**Substitution energy and change in volume per atom of aluminium-doped crystals**

Calculations with PBE, run in the unnamed code, provide the substitution energy and change in volume per atom of the 8 aluminium-doped crystals in the table below.

| crystal | crystal structure | defect | substitution energy (eV) | change in volume (%) |
|---|---|---|---|---|
| BeF2 | P3_121 | Al-doped, cell of 27 atoms | 2.44 | 6.3 |
| BN | zinc blende | Al-doped, cell of 54 atoms | 2.55 | 2.7 |
| NiPtSi2 | Pmn2_1 | Al-doped, cell of 32 atoms | 1.64 | 1.9 |
| MgHfSi2O7 | C2 | Al-doped, cell of 33 atoms | 2.24 | 1.3 |
| SiGe3O8 | P2/m | Al-doped, cell of 48 atoms | 0.49 | 0.9 |
| TiMoSi | Ima2 | Al-doped, cell of 24 atoms | 1.25 | 0.9 |
| MgGeP2 | Pna2_1 | Al-doped, cell of 32 atoms | −0.12 | 0.0 |
| Mn2HgSn | Pmmm | Al-doped, cell of 32 atoms | −0.58 | −1.7 |

As a rule, the substitution energy is higher where the change in volume per atom is larger. Compare Al-doped BeF2 with Al-doped BN: the change in volume per atom is 6.3 % for Al-doped BeF2 and 2.7 % for Al-doped BN, while the substitution energy is 2.44 eV and 2.55 eV. So the crystal with the larger change in volume per atom here has the lower substitution energy. The lowest substitution energy belongs to Al-doped Mn2HgSn (−0.58 eV), the highest substitution energy to Al-doped BN (2.55 eV). Neutral defects are considered throughout, and the energies use the pure elements as the reservoir for exchanged atoms.